For 14 crystals of three elements we have calculated the density and volume per atom with r2SCAN, and the runs were done in VASP. The results are tabulated below. Unlike the other columns, the mean atomic mass is not a computed quantity but follows from the formula.

| crystal | structure | density (g/cm³) | volume per atom (Å³) | mean atomic mass (u) |
|---|---|---|---|---|
| NaGaSi | P4/nmm | 3.2 | 20.64 | 40.3 |
| Mg3CdS4 | Pm-3m | 3.5 | 18.39 | 39.2 |
| Ti3NiSi4 | Pm | 4.6 | 14.07 | 39.3 |
| In2Se2S | Imm2 | 4.8 | 29.00 | 83.9 |
| Zn6Te5Se | C2 | 5.6 | 27.51 | 92.4 |
| Cd2TeSe | F-43m | 5.6 | 32.01 | 107.8 |
| ScGaN2 | R-3m | 5.7 | 10.44 | 35.7 |
| Sr3Mo2O7 | I4/mmm | 5.8 | 13.48 | 47.2 |
| SnSb2Te4 | I-4m2 | 6.1 | 33.67 | 124.7 |
| InSbTe2 | R-3m | 6.4 | 32.09 | 122.9 |
| WPb3S6 | Fm-3m | 6.4 | 25.83 | 99.8 |
| YGa2N3 | Immm | 6.6 | 11.32 | 45.1 |
| AlMo3C2 | P6_3/mmc | 7.5 | 12.45 | 56.5 |
| Hf3MoN2 | Imm2 | 12.4 | 14.67 | 109.9 |

Mean atomic mass and volume per atom broadly go together here: a higher mean atomic mass usually comes with a larger volume per atom. AlMo3C2 goes against this: its mean atomic mass is higher than that of Mg3CdS4 (56.5 u against 39.2 u), yet its volume per atom is smaller (12.45 Å³ against 18.39 Å³). Splitting the table, the 4 crystals that contain tellurium average 31.32 Å³ in volume per atom, and the rest average 17.03 Å³. The volume per atom is largest for SnSb2Te4 (33.67 Å³) and smallest for ScGaN2 (10.44 Å³).